### Lattice parameter c and Young's modulus for a set of crystals of the WC type

The lattice parameter c and Young's modulus of 12 crystals of the WC type were calculated with MACE at the MACE-MPA-0 level and are collected in the table.

| crystal | c (Å) | Young's modulus (GPa) |
|---|---|---|
| MoC | 2.854 | 387.4 |
| TaC | 2.887 | 242.5 |
| NbC | 2.908 | 226.4 |
| AlP | 3.080 | 86.2 |
| MoP | 3.142 | 363.4 |
| NbP | 3.307 | 290.6 |
| HfS | 3.438 | 243.9 |
| FePd | 4.354 | 161.5 |
| MgAl | 4.851 | 52.5 |
| AgMo | 4.935 | 71.2 |
| TmSc | 5.342 | 69.0 |
| ErLu | 5.511 | 67.0 |

In most cases a crystal with a larger lattice parameter c has a lower Young's modulus. Compare MoP and TaC: 3.142 Å against 2.887 Å for the lattice parameter c, but 363.4 GPa against 242.5 GPa for the Young's modulus, so the Young's modulus of MoP is higher despite its larger lattice parameter c.

NbP and NbC are a further exception: NbP has the larger lattice parameter c (3.307 Å against 2.908 Å), yet its Young's modulus is higher (290.6 GPa against 226.4 GPa). MoC and NbC have nearly the same lattice parameter c (2.854 Å and 2.908 Å) but clearly different Young's moduli (387.4 GPa and 226.4 GPa). Averaged over the 3 crystals that contain carbon, the Young's modulus is 285.4 GPa. For the others it is 156.1 GPa.